### Calculated density of states near the Fermi level, net spin moment per atom and degree of spin polarisation near the Fermi level for crystals of space group P2/m

We calculate the density of states near the Fermi level, net spin moment per atom and degree of spin polarisation near the Fermi level of 6 crystals of space group P2/m with r2SCAN, running VASP, and collect the results in this table. We take the crystal structures from relaxations carried out with PBE+D3(BJ). Unlike the other columns, the mean atomic mass follows from the formula rather than from the calculations.

```
crystal  DOS within 0.2 eV of the Fermi level (states/eV per atom)  net moment per atom (μB)  degree of spin polarisation (%)  mean atomic mass (u)
VPtTe4                                                         0.4                     0.296                             24.2                126.07
HfVTe4                                                         0.3                     0.249                             43.2                123.31
VPtS4                                                          0.4                     0.191                             64.9                 62.38
VSnSe4                                                         0.5                     0.180                             56.6                 80.92
VSnS4                                                          0.5                     0.164                             73.9                 49.65
TiPtTe4                                                        0.5                     0.043                             39.8                125.56
```

At 0.296 μB, the net spin moment per atom of VPtTe4 is the largest in the table. TiPtTe4 sits at the other end with 0.043 μB. A larger net spin moment per atom generally goes with a lower density of states near the Fermi level in this table. VPtTe4 and HfVTe4 run against this tendency: VPtTe4 has the larger net spin moment per atom (0.296 μB against 0.249 μB), yet its density of states near the Fermi level is higher (0.4 states/eV per atom against 0.3 states/eV per atom).